This section reports the ionisation energy, band gap and electron affinity of 10 films with (110) faces. The values were computed at the HSE06@PBE level using GPAW 26.7.0. Before these calculations, all structures were relaxed with PBEsol.

```
crystal        crystal structure                     film  ionisation energy (eV)  band gap (eV)  electron affinity (eV)
Na3Ag2I5(110)                  –  11 Å, Ag at the surface                   6.922            2.8                     4.1
Al5Ga2N7(110)                  –  11 Å, Ga at the surface                   6.875            3.7                     3.1
ZrSnS4(110)                    –    8 Å, S at the surface                   6.763            1.9                     4.9
SnSeS(110)                  Imma                   10.6 Å                   6.360            1.3                     5.0
MgSiN2(110)                I-42d                    8.1 Å                   6.245            3.8                     2.4
CsBr(110)              CsCl type                   18.0 Å                   6.055            5.1                     1.0
AlAs(110)            zinc blende                   18.1 Å                   5.741            1.6                     4.2
ZnCdTe2(110)               I-42d                   11.1 Å                   5.636            2.2                     3.4
NaSi2N3(110)              Cmc2_1                    9.5 Å                   5.373            4.3                     1.1
SiGe(110)            zinc blende         21.5 Å, H-capped                   4.790            1.4                     3.4
```

The band gap ranges from 1.3 eV for SnSeS(110) to 5.1 eV for CsBr(110). Crystals with a larger band gap tend to have a smaller electron affinity. ZrSnS4(110) and SiGe(110) run against this tendency. ZrSnS4(110) has the larger band gap (1.9 eV against 1.4 eV), yet its electron affinity is larger (4.9 eV against 3.4 eV). A mean band gap of 3.9 eV is found for the 3 crystals that contain nitrogen. The rest of the table gives a mean of 2.3 eV.